Below are lattice parameter a and density of 10 crystals with the Heusler structure. None of the values is measured. They were computed in SevenNet with SevenNet-0. Unlike the other columns, the mean atomic mass is taken from the formula.

```
crystal   a (Å)  density (g/cm³)  mean atomic mass (u)
VBeFe2   5.5005             6.85                  42.9
AlFe2W   5.8648            10.62                  80.6
MnCo2Sb  6.0082             9.02                  73.6
Ti2MnOs  6.0930            10.01                  85.2
MnCo2Pb  6.1083            11.07                  95.0
TiV2W    6.1913             9.34                  83.4
ZrTiNi2  6.2360             7.02                  64.1
TaNbTc2  6.3877            11.97                 117.0
TaNbMo2  6.4764            11.39                 116.4
NiAg2Sn  6.5259             9.40                  98.3
```

The lattice parameter a and the mean atomic mass tend to rise together. Crystals with a larger lattice parameter a mostly have a higher mean atomic mass. ZrTiNi2 goes against this trend. Its lattice parameter a is larger than that of Ti2MnOs, 6.2360 Å against 6.0930 Å. Yet its mean atomic mass is lower, 64.1 u against 85.2 u. The largest lattice parameter a belongs to NiAg2Sn, at 6.5259 Å. The smallest belongs to VBeFe2, at 5.5005 Å.